### Crystals of four elements: band gaps

For 7 crystals of four elements, we calculated the band gaps. The calculations used PBE0 and were carried out in VASP. The crystal structures were relaxed beforehand with PBEsol. The mean atomic mass needs no simulation. Each formula determines it.

| crystal | structure | mean atomic mass (u) | band gap (eV) |
|---|---|---|---|
| GaB3P2N2 | Amm2 | 24 | 1.300 |
| Al2Ga4As5P | P3m1 | 62 | 2.322 |
| Cd2PbSeS2 | P3m1 | 96 | 2.449 |
| AlGaAg2O4 | P-3m1 | 47 | 3.218 |
| Ba2HfTiO6 | Fm-3m | 60 | 4.675 |
| Ba3SrSn2O8 | Cm | 62 | 5.143 |
| SrC2S2N2 | C2/c | 29 | 5.652 |

Sorting the crystals by band gap does not sort them by mean atomic mass in any recognisable way. Of all the crystals here, SrC2S2N2 has the largest band gap, at 5.652 eV. GaB3P2N2 has the smallest, at 1.300 eV.